# Crystals of space group R3m that contain fluorine and their computed band gaps

For 8 crystals of space group R3m that contain fluorine I ran HSE06@PBE calculations in GPAW. The table shows the resulting band gaps. The crystal structures come from a prior PBE relaxation. The mean atomic mass isn't a calculated result. It follows directly from the formula.

| crystal | band gap (eV) | mean atomic mass (u) |
|---|---|---|
| CsLaNF | 2.492 | 76.2 |
| BaZrO2F2 | 6.102 | 49.8 |
| Cs2GaTlI3F3 | 1.919 | 97.8 |
| CaHfO2F2 | 6.386 | 48.1 |
| SrHfO2F2 | 6.476 | 56.0 |
| Cs2GaTlBr3F3 | 2.296 | 83.7 |
| HfPbO2F2 | 4.604 | 75.9 |
| Cs2GaTlCl3F3 | 2.142 | 70.3 |

I get the largest band gap for SrHfO2F2, 6.476 eV, and the smallest band gap for Cs2GaTlI3F3, 1.919 eV. In general, the mean atomic mass goes down as the band gap goes up. Where the band gap is larger, the mean atomic mass tends to be lower.

It doesn't hold for every pair. For CsLaNF I get a band gap of 2.492 eV and a mean atomic mass of 76.2 u, for Cs2GaTlCl3F3 a band gap of 2.142 eV and a mean atomic mass of 70.3 u, so CsLaNF has the larger band gap but its mean atomic mass is higher. Along Cs2GaTlCl3F3 2.142 eV, Cs2GaTlBr3F3 2.296 eV, Cs2GaTlI3F3 1.919 eV there is no steady trend in the band gap, even though only one element moves down the group. Taking only the 4 crystals that contain oxygen, the average band gap is 5.892 eV. The remaining crystals average 2.212 eV.

Whether all of these crystals can be made is not something these calculations show. Some of them exist only on paper.